For 12 crystals of 5 elements, the table shows density, mean nearest-neighbour distance and formation energy. These are results of LDA calculations run in CP2K. Mean atomic mass is not a calculated result. It follows from the formula.

| crystal | structure | density (g/cm³) | mean atomic mass (u) | mean nearest-neighbour distance (Å) | formation energy (eV/atom) |
|---|---|---|---|---|---|
| Ga4In4BiSb3As4 | R3m | 5.96 | 100.8 | 2.5342 | -0.15 |
| TiZnCdSnO6 | R3 | 6.51 | 44.0 | 1.9653 | -2.12 |
| MgZnGeSnO6 | R3 | 6.10 | 37.7 | 1.9300 | -2.06 |
| Al2Ga4SbAs2P3 | Cm | 4.42 | 58.1 | 2.3832 | -0.37 |
| Ga4In2Sb3AsP2 | P1 | 5.44 | 84.2 | 2.4495 | -0.21 |
| Mg2Zn2SiGeS8 | C2/m | 3.42 | 38.3 | 2.3409 | -0.79 |
| ZnCuAgSnS4 | I-4 | 4.97 | 60.5 | 2.3036 | -0.52 |
| YScGaInN4 | P2/m | 6.62 | 46.8 | 2.2582 | -1.12 |
| Mg2CdHg2Te3S2 | Cm | 5.75 | 100.9 | 2.6054 | -0.56 |
| ZrSnTeSeS2 | P3m1 | 5.53 | 80.1 | 2.6362 | -0.89 |
| Y6AlGaCd2S14 | P3 | 4.55 | 54.3 | 2.4701 | -1.75 |
| AlGa2InAs2P2 | Pm | 4.61 | 61.6 | 2.3987 | -0.35 |

The mean nearest-neighbour distance ranges from 1.9300 Å for MgZnGeSnO6 to 2.6362 Å for ZrSnTeSeS2. On the whole, the mean nearest-neighbour distance is larger where the mean atomic mass is higher. Not every pair follows the tendency. Ga4In4BiSb3As4 has a higher mean atomic mass than ZrSnTeSeS2 (100.8 u and 80.1 u), but its mean nearest-neighbour distance is smaller (2.5342 Å and 2.6362 Å). ZnCuAgSnS4 and Y6AlGaCd2S14 give one more counter-example. With the higher mean atomic mass of the two, 60.5 u against 54.3 u, ZnCuAgSnS4 still has the smaller mean nearest-neighbour distance: 2.3036 Å against 2.4701 Å. For MgZnGeSnO6 and Mg2Zn2SiGeS8 the mean atomic mass is nearly equal, 37.7 u against 38.3 u, whilst the mean nearest-neighbour distance is 1.9300 Å against 2.3409 Å.